# Computed substitution energy and density of states near the Fermi level of point defects in crystals that contain hafnium

Each of the 11 point defects in crystals that contain hafnium in the table has been treated with PBEsol in Quantum ESPRESSO 7.5, and the substitution energy and density of states near the Fermi level given there are the results of these calculations.

| crystal | crystal structure | defect | substitution energy (eV) | DOS within 0.4 eV of the Fermi level (states/eV per atom) |
|---|---|---|---|---|
| Hf8C5 | R-3m | N-doped, cell of 26 atoms | -2.3 | 0.37 |
| HfTa2C3 | P-3m1 | N-doped, cell of 24 atoms | -1.5 | 0.28 |
| HfZn2 | cubic Laves | Sc-doped, cell of 24 atoms | -0.2 | 0.89 |
| CaHfAs2 | R-3m | Zr-doped, −0.5% biaxial strain in the (0001) plane, cell of 28 atoms | -0.2 | 0.18 |
| Hf2GaSb3 | P-4m2 | Ge-doped, cell of 24 atoms | 0.0 | 0.36 |
| HfTiSi2 | R-3m | Nb-doped, cell of 32 atoms | 0.4 | 0.31 |
| HfTiN | Cmmm | Nb-doped, cell of 24 atoms | 0.5 | 0.47 |
| HfMo2 | cubic Laves | Nb-doped, cell of 24 atoms | 0.7 | 0.58 |
| Hf3AlN | Cmcm | C-doped, cell of 30 atoms | 2.0 | 0.51 |
| HfB2 | P6/mmm | Al-doped, +1.6% biaxial strain in the (0001) plane, cell of 24 atoms | 3.6 | 0.09 |
| HfNbCN | R3m | Bi-doped, cell of 28 atoms | 6.4 | 0.30 |

Ordering the crystals by substitution energy does not bring any clear order into their values of density of states near the Fermi level.